### Crystals that contain silicon: calculated minimum direct gaps

Calculated with RPBE in GPAW, the minimum direct gaps of 10 crystals that contain silicon are collected in the table below. Structures used here had been relaxed beforehand with PBEsol. Unlike the other columns, the mean atomic mass is taken from the formula rather than calculated.

```
crystal       structure  mean atomic mass (u)  minimum direct gap (eV)
Si3GeSn2           Imm2                    66                      0.3
SiGe3            P6_3mc                    61                      0.4
Si2GeSn3N8           Pm                    43                      1.3
SnSiO4              I-4                    35                      3.7
ZrTiSi2O8         I-4m2                    27                      2.8
SiC         zinc blende                    20                      4.6
SiC            wurtzite                    20                      4.0
Si3N4            P6_3/m                    20                      4.6
SiO2             P6_222                    20                      6.1
SiO2             Pna2_1                    20                      5.9
```

At the top of the minimum direct gap range sits SiO2 (P6_222) with 6.1 eV. At the bottom is Si3GeSn2 with 0.3 eV. Minimum direct gap and mean atomic mass tend to move in opposite directions here, with some exceptions. One exception: SnSiO4 has the larger minimum direct gap (3.7 eV against 2.8 eV for ZrTiSi2O8), yet its mean atomic mass (35 u) is higher than that of ZrTiSi2O8 (27 u).